Calculations with rVV10 in the unnamed code supplied the density and density of states near the Fermi level for the 19 crystals that contain tellurium listed here. The mean atomic mass in the table is not a result of the calculations. It follows directly from the chemical formula.

```
crystal	structure	density (g/cm³)	mean atomic mass (u)	DOS within 0.2 eV of the Fermi level (states/eV per atom)
HgSnTeSe	R3m	7.55	131.5	0.43
SnTeSe	P-3m1	5.83	108.4	0.55
NbSnTeSe3	P3m1	6.17	96.0	0.65
PtMoTe2S2	P3m1	7.51	101.7	0.58
WSnTe2Se2	P3m1	7.32	119.3	0.38
TaReTeSe3	P3m1	8.77	121.9	0.76
HfTeSe	C2/m	7.39	128.4	0.12
TiVTe4	P2/m	6.19	101.5	0.58
HfWTe2Se2	P3m1	8.22	129.2	0.32
HfWTe3S	P3m1	8.20	129.5	0.37
HfSnTe2Se2	P3m1	6.62	118.4	0.29
TaWTe4	P-6m2	8.83	145.9	0.54
Hg3SnTe2Se2	Pm	8.31	141.7	0.44
CdSnTeSe	R3m	6.31	109.4	0.15
ZrHfTe2Se2	P2/m	6.54	113.8	0.16
Hf3Te2	I4/mmm	10.26	158.1	0.53
Hf3Te5Se	R3	7.54	139.2	0.21
In2GeTe2S2	R3m	5.45	88.8	0.59
IrOsTe4	P2/m	9.48	148.8	0.88
```

Read row by row, the table suggests that the mean atomic mass mostly follows the density upward. The trend fails for TaReTeSe3 against Hf3Te5Se: TaReTeSe3 leads in density (8.77 g/cm³ against 7.54 g/cm³), but its mean atomic mass is lower (121.9 u against 139.2 u). The atoms of Hf3Te5Se are heavier than those of TaReTeSe3, yet Hf3Te5Se is the less dense crystal. The reason is its larger volume per atom, 30.635 Å³ compared with 23.084 Å³. The highest density in the table belongs to Hf3Te2 (10.26 g/cm³), the lowest to In2GeTe2S2 (5.45 g/cm³). A close match in density does not guarantee a close match in mean atomic mass. PtMoTe2S2 and Hf3Te5Se lie at 7.51 g/cm³ and 7.54 g/cm³ in the one, yet at 101.7 u and 139.2 u in the other.

Whether all of these crystals can be prepared is not something these calculations can settle, and several of them have so far existed only in theory.